# Calculated density of states near the Fermi level, distance to the site's neighbours, change in volume per atom and maximum atomic spin moment of point defects in crystals that contain nickel

The table lists the density of states near the Fermi level, distance to the site's neighbours, change in volume per atom and maximum atomic spin moment of 9 point defects in crystals that contain nickel, calculated with PBE in the unnamed code.

| crystal | crystal structure | defect | DOS within 0.4 eV of the Fermi level (states/eV per atom) | mean distance to neighbours (Å) | change in volume (%) | max. spin moment of an atom (μB) |
|---|---|---|---|---|---|---|
| FeNiB2 | Pmn2_1 | 25% Mn | 0.515 | 2.132 | 1.18 | 1.1 |
| Fe6Co5Ni | Pmmm | 10% Zn | 0.877 | 2.513 | 0.82 | 2.8 |
| Fe6Co6NiPt | P4mm | 16.7% Ru | 0.948 | 2.735 | 1.44 | 2.8 |
| Fe2Ni3 | R-3m | 4.76% Mn | 1.179 | 2.530 | 0.58 | 3.2 |
| Ni3Pd | P4/mmm | 12.5% Ag | 1.519 | 2.667 | 0.51 | 0.7 |
| NiAgO2 | R-3m | 25% Ge | 0.331 | 1.938 | 2.30 | 1.0 |
| FeCo6Ni5 | P3m1 | 5% Pd | 1.047 | 2.538 | 0.98 | 2.5 |
| Fe5Ni4Pt | Pmmm | 25% Co | 0.887 | 2.553 | 0.04 | 2.8 |
| Ni4Pd3 | R-3m | 16.7% Li | 1.404 | 2.635 | −1.54 | 0.8 |

Where the density of states near the Fermi level is higher, the distance to the site's neighbours is usually larger as well. The tendency does not hold for Fe2Ni3 with 4.76% Mn and Fe6Co6NiPt with 16.7% Ru. The density of states near the Fermi level of Fe2Ni3 with 4.76% Mn is higher, 1.179 states/eV per atom against 0.948 states/eV per atom, but its distance to the site's neighbours, 2.530 Å, is smaller than that of Fe6Co6NiPt with 16.7% Ru, 2.735 Å. The largest distance to the site's neighbours in the table belongs to Fe6Co6NiPt with 16.7% Ru, at 2.735 Å. The smallest distance to the site's neighbours belongs to NiAgO2 with 25% Ge, at 1.938 Å.